# Data set on crystals of space group P4/mmm that contain sulfur, with bulk modulus, lattice parameter a and Young's modulus

MACE-MPA-0+D3(BJ) calculations in MACE gave the bulk modulus, lattice parameter a and Young's modulus listed here for 6 crystals of space group P4/mmm that contain sulfur. Mean atomic masses were taken from the formulas and were not a result of the calculations.

```
crystal     bulk modulus (GPa)   a (Å)  mean atomic mass (u)  Young's modulus (GPa)
BaSrSO                    54.6  4.0499                 68.25                     81
CaSn3Se2S2                55.5  5.8757                 77.28                     56
CaSn3SeS3                 57.9  5.8166                 71.42                     56
Yb2SO                    107.7  3.6806                 98.54                    123
BaTiSO2                  121.5  4.0889                 49.85                    171
NaTaSO2                  142.3  3.9470                 53.60                    202
```

The largest lattice parameter a was found for CaSn3Se2S2, at 5.8757 Å. The smallest lattice parameter a was that of Yb2SO, at 3.6806 Å. A tendency showed between lattice parameter a and Young's modulus: as one rose, the other mostly fell. BaTiSO2 and BaSrSO did not fit the tendency. BaTiSO2 had the larger lattice parameter a, 4.0889 Å against 4.0499 Å, and still the higher Young's modulus, 171 GPa against 81 GPa. A similar lattice parameter a (4.0499 Å for BaSrSO, 4.0889 Å for BaTiSO2) did not mean a similar Young's modulus, which came out as 81 GPa and 171 GPa.